Density and maximum atomic spin moment for a set of crystals of space group C2/m that contain tellurium

Using VASP 6.6.1 with rev-vdW-DF2, we obtained the density and maximum atomic spin moment of 7 crystals of space group C2/m that contain tellurium, listed below. We list the mean atomic mass for reference. It follows from the formula.

| crystal | mean atomic mass (u) | density (g/cm³) | max. spin moment of an atom (μB) |
|---|---|---|---|
| Hf2VTe2S4 | 88 | 6.0 | 1.350 |
| CrPTe3 | 93 | 5.7 | 2.810 |
| CoCuTe3 | 101 | 7.6 | 0.594 |
| TiCrTe4 | 102 | 6.5 | 2.660 |
| MnAsTe3 | 103 | 6.2 | 2.658 |
| MnSbTe3 | 112 | 6.4 | 2.825 |
| MnBiTe3 | 129 | 7.2 | 2.919 |

The maximum atomic spin moment is largest for MnBiTe3 (2.919 μB) and smallest for CoCuTe3 (0.594 μB). The maximum atomic spin moment and the mean atomic mass broadly rise together: where the maximum atomic spin moment is larger, the mean atomic mass is mostly higher. CrPTe3 and MnAsTe3 go against this trend: CrPTe3 has the larger maximum atomic spin moment of the two (2.810 μB against 2.658 μB), yet its mean atomic mass is lower (93 u against 103 u). The mean maximum atomic spin moment comes to 2.801 μB across the 3 crystals that contain manganese, and to 1.854 μB across the others. Down a single group of the periodic table, the maximum atomic spin moment climbs step by step: MnAsTe3 2.658 μB, MnSbTe3 2.825 μB, MnBiTe3 2.919 μB. A similar maximum atomic spin moment does not mean a similar mean atomic mass: CrPTe3 and MnSbTe3 have 2.810 μB and 2.825 μB, but 93 u and 112 u.